The table lists the transverse speed of sound and bulk modulus of 8 crystals of three elements. All values were calculated with Stillinger-Weber in LAMMPS.

| crystal | transverse speed of sound (km/s) | bulk modulus (GPa) |
|---|---|---|
| CdHg2Se3 (Cmc2_1) | 1.7 | 52.22 |
| Zn4Te3Se (R3m) | 2.2 | 64.24 |
| HgCdTe2 (Cm) | 1.6 | 42.46 |
| HgCdSe2 (Pmn2_1) | 1.9 | 52.57 |
| ZnCd4Se5 (Cm) | 2.3 | 56.11 |
| Hg3Te2S (P3m1) | 1.4 | 48.75 |
| Zn4TeSe3 (Pmm2) | 2.4 | 72.77 |
| Zn5SeS4 (R3m) | 2.5 | 82.90 |

The bulk modulus is highest for Zn5SeS4, at 82.90 GPa. It is lowest for HgCdTe2, at 42.46 GPa. There is a trend between the transverse speed of sound and the bulk modulus. Crystals with a higher transverse speed of sound mostly show a higher bulk modulus.

An exception is HgCdTe2. Its transverse speed of sound of 1.6 km/s is higher than the 1.4 km/s of Hg3Te2S. Its bulk modulus of 42.46 GPa is lower than the 48.75 GPa of Hg3Te2S. Among these crystals, 4 contain zinc. Their mean bulk modulus is 69.00 GPa. For the rest it is 49.00 GPa.